**Calculated net spin moments per atom for crystals of space group Cmmm**

Below you'll find net spin moments per atom of 7 crystals of space group Cmmm, as calculated with PBE in CP2K. Mean atomic masses are taken from the formulas rather than calculated.

| crystal | mean atomic mass (u) | net moment per atom (μB) |
|---|---|---|
| FeNi9Pt2 | 81.19 | 0.83 |
| TiTaO4 | 48.80 | 0.13 |
| MnSiO4 | 24.50 | 0.00 |
| NiAg | 83.28 | 0.20 |
| HfRu2Pb3O9 | 76.41 | 0.00 |
| V2S5 | 37.45 | 0.12 |
| MoGeO4 | 38.76 | 0.00 |

Splitting the table, the 4 crystals that contain oxygen average 0.03 μB in net spin moment per atom, and the others 0.38 μB. There is a tendency for mean atomic mass and net spin moment per atom to rise together: where the mean atomic mass is higher, the net spin moment per atom is usually larger too. An exception shows up with HfRu2Pb3O9, whose mean atomic mass of 76.41 u is higher than that of V2S5 (37.45 u). Its net spin moment per atom, 0.00 μB, is nonetheless smaller than the 0.12 μB of V2S5.